The table below lists the change in volume per atom, distance to the site's neighbours and substitution energy of 14 aluminium-doped crystals, all calculated with SevenNet-0+D3(BJ) in SevenNet 0.13.0.

```json
[
  {"crystal": "SnSeS", "crystal structure": "Cm", "defect": "Al-doped, cell of 24 atoms", "change in volume (%)": -2.026, "mean distance to neighbours (Å)": 2.503, "substitution energy (eV)": -0.928},
  {"crystal": "HfSiC2", "crystal structure": "P3m1", "defect": "Al-doped, cell of 32 atoms", "change in volume (%)": 0.894, "mean distance to neighbours (Å)": 2.028, "substitution energy (eV)": 1.167},
  {"crystal": "Ga4TeSe3", "crystal structure": "P3m1", "defect": "Al-doped, cell of 32 atoms", "change in volume (%)": 0.160, "mean distance to neighbours (Å)": 2.579, "substitution energy (eV)": -0.014},
  {"crystal": "ZnCdTe2", "crystal structure": "P3m1", "defect": "Al-doped, cell of 36 atoms", "change in volume (%)": 0.200, "mean distance to neighbours (Å)": 2.663, "substitution energy (eV)": 0.044},
  {"crystal": "Sc2Si2O7", "crystal structure": "C2/m", "defect": "Al-doped, cell of 33 atoms", "change in volume (%)": 1.670, "mean distance to neighbours (Å)": 1.756, "substitution energy (eV)": 1.790},
  {"crystal": "CdCl2", "crystal structure": "R-3m", "defect": "Al-doped, cell of 36 atoms", "change in volume (%)": -0.965, "mean distance to neighbours (Å)": 2.360, "substitution energy (eV)": -1.538},
  {"crystal": "ZrZnO3", "crystal structure": "R3c", "defect": "Al-doped, cell of 40 atoms", "change in volume (%)": -0.716, "mean distance to neighbours (Å)": 1.886, "substitution energy (eV)": -3.128},
  {"crystal": "SnSiO4", "crystal structure": "Cmmm", "defect": "Al-doped, cell of 24 atoms", "change in volume (%)": 2.380, "mean distance to neighbours (Å)": 1.935, "substitution energy (eV)": 0.297},
  {"crystal": "ZnCd5Se6", "crystal structure": "R3", "defect": "Al-doped, cell of 24 atoms", "change in volume (%)": -1.825, "mean distance to neighbours (Å)": 2.429, "substitution energy (eV)": -0.568},
  {"crystal": "Sc2InN3", "crystal structure": "P-3m1", "defect": "Al-doped, cell of 36 atoms", "change in volume (%)": -1.960, "mean distance to neighbours (Å)": 2.149, "substitution energy (eV)": -2.377},
  {"crystal": "HfSeS", "crystal structure": "P3m1", "defect": "Al-doped, cell of 24 atoms", "change in volume (%)": -0.892, "mean distance to neighbours (Å)": 2.521, "substitution energy (eV)": 2.059},
  {"crystal": "Ga6AsP5", "crystal structure": "R3", "defect": "Al-doped, cell of 24 atoms", "change in volume (%)": 0.028, "mean distance to neighbours (Å)": 2.353, "substitution energy (eV)": -0.416},
  {"crystal": "Zn2CdHgS4", "crystal structure": "P3m1", "defect": "Al-doped, cell of 32 atoms", "change in volume (%)": 0.260, "mean distance to neighbours (Å)": 2.300, "substitution energy (eV)": -0.724},
  {"crystal": "Sc3In2N5", "crystal structure": "R-3m", "defect": "Al-doped, cell of 30 atoms", "change in volume (%)": -2.192, "mean distance to neighbours (Å)": 2.141, "substitution energy (eV)": -2.506}
]
```

Of all the crystals listed, Al-doped SnSiO4 has the largest change in volume per atom (2.380 %) and Al-doped Sc3In2N5 the smallest (-2.192 %). As a rule, though not a strict one, the crystals with a higher substitution energy are also those with a larger change in volume per atom.

One exception is Al-doped HfSeS compared with Al-doped Zn2CdHgS4. Although the substitution energy of Al-doped HfSeS is higher, at 2.059 eV against -0.724 eV, its change in volume per atom of -0.892 % is smaller than the 0.260 % of Al-doped Zn2CdHgS4. Likewise, when we compare Al-doped SnSeS with Al-doped ZrZnO3, Al-doped SnSeS has the higher substitution energy of the two, at -0.928 eV versus -3.128 eV, whereas its change in volume per atom, -2.026 %, is smaller than that of Al-doped ZrZnO3, which is -0.716 %. Averaged over the 3 crystals that contain silicon, the change in volume per atom comes to 1.648 %. For the remaining crystals the mean is -0.903 %. The defects are neutral, and their energies refer to atoms exchanged with the pure elements.